Table of mean nearest-neighbour distance and ionisation energy for films with (110) faces

r2SCAN+rVV10 calculations in the unnamed plane-wave code give the mean nearest-neighbour distance and ionisation energy of the 8 films with (110) faces listed here.

\begin{tabular}{lrrrr}
\hline
crystal & crystal structure & film & mean nearest-neighbour distance (Å) & ionisation energy (eV) \\
\hline
Pb7SeS6(110) & C2/m & 8.3 Å & 2.7107 & 4.9 \\
LaNiBi(110) & half-Heusler & 11.7 Å & 2.6961 & 3.5 \\
Cu4SeO(110) & P-43m & 9.9 Å & 1.9730 & 5.1 \\
YTaO4(110) & C2/c & 9.5 Å & 1.9530 & 5.5 \\
BP(110) & zinc blende & 20.9 Å & 1.9459 & 5.7 \\
TiO2(110) & I4\_1/amd & 4.0 Å & 1.8240 & 6.3 \\
LuVO4(110) & I4\_1/amd & 7.5 Å & 1.7912 & 7.9 \\
MgSiO3(110) & Cmcm & 5.2 Å & 1.7501 & 7.1 \\
\hline
\end{tabular}

- As a rule, where the mean nearest-neighbour distance is larger, the ionisation energy is lower.
- Compare Pb7SeS6(110) with LaNiBi(110): mean nearest-neighbour distance 2.7107 Å against 2.6961 Å, ionisation energy 4.9 eV against 3.5 eV. The mean nearest-neighbour distance of Pb7SeS6(110) is larger, and still its ionisation energy is higher.
- LuVO4(110) has the highest ionisation energy, 7.9 eV, and LaNiBi(110) the lowest, 3.5 eV.
- Averaged over the 5 crystals that contain oxygen, the ionisation energy is 6.4 eV, against 4.7 eV for the others.